# Crystals that contain manganese, with calculated net spin moments per atom

This entry gives net spin moments per atom for 11 crystals that contain manganese. The values come from rVV10 calculations in VASP 6.6.1. Geometries were not relaxed here. They were taken from a relaxation with PBE. Mean atomic mass does not depend on the calculations. The formula fixes it.

| crystal | structure | net moment per atom (μB) | mean atomic mass (u) |
|---|---|---|---|
| Mn2CoNi | Pmmm | 0.062 | 57 |
| Rb2MnTe2 | Ibam | 1.000 | 96 |
| MnGe3Se2S2 | Imm2 | 0.625 | 62 |
| Rb2MnS2 | Ibam | 1.000 | 58 |
| TiMnO4 | Cmmm | 0.500 | 28 |
| Mn3Co3Pt2 | P4mm | 1.991 | 91 |
| MnMoO4 | Cmmm | 0.652 | 36 |
| Rb2MnSe2 | Ibam | 1.000 | 77 |
| MnAs | NiAs type | 1.371 | 65 |
| MnP | Pnma | 0.683 | 43 |
| Mn2FeGe | Ama2 | 1.182 | 60 |

The net spin moment per atom follows the mean atomic mass in most cases. A higher mean atomic mass tends to mean a larger net spin moment per atom. Rb2MnTe2 goes against this: its mean atomic mass is higher than that of MnAs (96 u against 65 u), yet its net spin moment per atom is smaller (1.000 μB against 1.371 μB). Compare Mn2CoNi with Rb2MnS2. Mean atomic mass: 57 u and 58 u, nearly the same. Net spin moment per atom: 0.062 μB and 1.000 μB, clearly different.